Minimum direct gap and effective hole mass across crystals that contain zinc

The table below lists the minimum direct gap and effective hole mass of 10 crystals that contain zinc, calculated with TASK in VASP. The crystal structures used here had been relaxed beforehand with r2SCAN. We should add that the mean atomic mass does not come from the calculations, since it is fixed by the chemical formula alone.

| crystal | structure | mean atomic mass (u) | minimum direct gap (eV) | hole mass (mₑ) |
|---|---|---|---|---|
| ZnSiSbAs | I2_12_12_1 | 72.5 | 1.2 | 0.17 |
| ZnAlSbS | R3m | 61.5 | 1.0 | 0.26 |
| ZnGa2SnN4 | I-42m | 47.4 | 1.6 | 0.35 |
| Zn2TeSe | I-42d | 84.3 | 2.6 | 0.38 |
| TiZnN2 | P3m1 | 35.3 | 1.9 | 0.42 |
| Mg2Zn3TeS4 | R3m | 50.1 | 1.7 | 0.45 |
| Zn3Cd3Se2S4 | P3m1 | 68.3 | 2.7 | 0.50 |
| Mg3Zn3Se2S4 | P3m1 | 46.3 | 3.4 | 0.52 |
| ZnWN2 | P6_3/mmc | 69.3 | 2.0 | 0.61 |
| Ta2ZnO6 | P4_2/mnm | 58.1 | 4.0 | 1.89 |

The effective hole mass ranges from 0.17 mₑ for ZnSiSbAs up to 1.89 mₑ for Ta2ZnO6. We can see a general tendency here: where the minimum direct gap is larger, the effective hole mass is mostly larger as well. Looking closely, Zn2TeSe and Mg2Zn3TeS4 do not fit the pattern. The minimum direct gap is 2.6 eV for Zn2TeSe and 1.7 eV for Mg2Zn3TeS4, while the effective hole mass is 0.38 mₑ for Zn2TeSe and 0.45 mₑ for Mg2Zn3TeS4, so the effective hole mass of Zn2TeSe is smaller.

Calculations of this kind do not tell us whether all of these crystals can actually be made, and some of them exist only on paper.